The table lists outward shift of the neighbours, defect formation energy and maximum shift of a host atom for 14 point defects in crystals that contain nitrogen, calculated with PET-OMat-S+D3(BJ) in UPET 0.3.1.

| crystal | crystal structure | defect | mean outward shift of neighbours (Å) | defect formation energy (eV) | max. shift of a host atom (Å) |
|---|---|---|---|---|---|
| YSc2InN4 | I-4m2 | Sc vacancy (site 2 of 2), cell of 31 atoms | 0.17 | 9.1 | 0.2 |
| Si3Ge3N8 | Pm | Ge vacancy (site 3 of 3), cell of 27 atoms | -0.01 | 9.0 | 0.1 |
| AlIn5N6 | P3m1 | In vacancy (site 1 of 5), cell of 35 atoms | 0.15 | 6.3 | 0.2 |
| Al3NO3 | R-3m | N vacancy, cell of 55 atoms | 0.01 | 4.6 | 0.1 |
| YSc2In2N5 | R-3m | In-on-Sc antisite, cell of 30 atoms | 0.06 | 4.5 | 0.1 |
| Si2GeN4 | Imma | N vacancy (next to 1 Ge and 3 Si), cell of 27 atoms | 0.02 | 3.8 | 0.1 |
| YSc2N3 | C2/m | N vacancy (site 3 of 4), cell of 23 atoms | 0.05 | 3.8 | 0.1 |
| LiH2N | I-4 | Li vacancy (4-fold site), cell of 31 atoms | 0.12 | 3.2 | 0.4 |
| Si3N4 | P31c | N vacancy (site 3 of 4), cell of 27 atoms | -0.05 | 3.0 | 0.1 |
| Ge3N4 | P31c | N vacancy (site 3 of 4), cell of 27 atoms | -0.08 | 2.7 | 0.2 |
| Si3Ge2SnN8 | Pm | N vacancy (site 5 of 8), cell of 27 atoms | -0.06 | 2.7 | 0.1 |
| Ge3Sn3N8 | C2 | N vacancy (site 3 of 4), cell of 27 atoms | -0.07 | 1.7 | 0.3 |
| AlBPN | P-6m2 | B-on-Al antisite, cell of 48 atoms | -0.28 | 1.2 | 0.3 |
| Sc2AlInN4 | P2/m | Sc-on-In antisite, cell of 32 atoms | -0.05 | -4.7 | 0.1 |

Crystals with a higher defect formation energy tend to have a larger outward shift of the neighbours. An exception: the Ge vacancy in Si3Ge3N8 has a higher defect formation energy than the Li vacancy in LiH2N (9.0 eV against 3.2 eV), yet its outward shift of the neighbours is smaller (-0.01 Å against 0.12 Å). Likewise, the N vacancy in Ge3N4 has a higher defect formation energy than the Sc-on-In antisite in Sc2AlInN4 (2.7 eV vs. -4.7 eV), while its outward shift of the neighbours is smaller (-0.08 Å vs. -0.05 Å). Averaged over the 3 crystals that contain yttrium, the outward shift of the neighbours is 0.09 Å, against -0.03 Å for the rest. Of all entries, the Sc vacancy in YSc2InN4 reaches the largest outward shift of the neighbours, 0.17 Å, while the B-on-Al antisite in AlBPN has the smallest outward shift of the neighbours, -0.28 Å.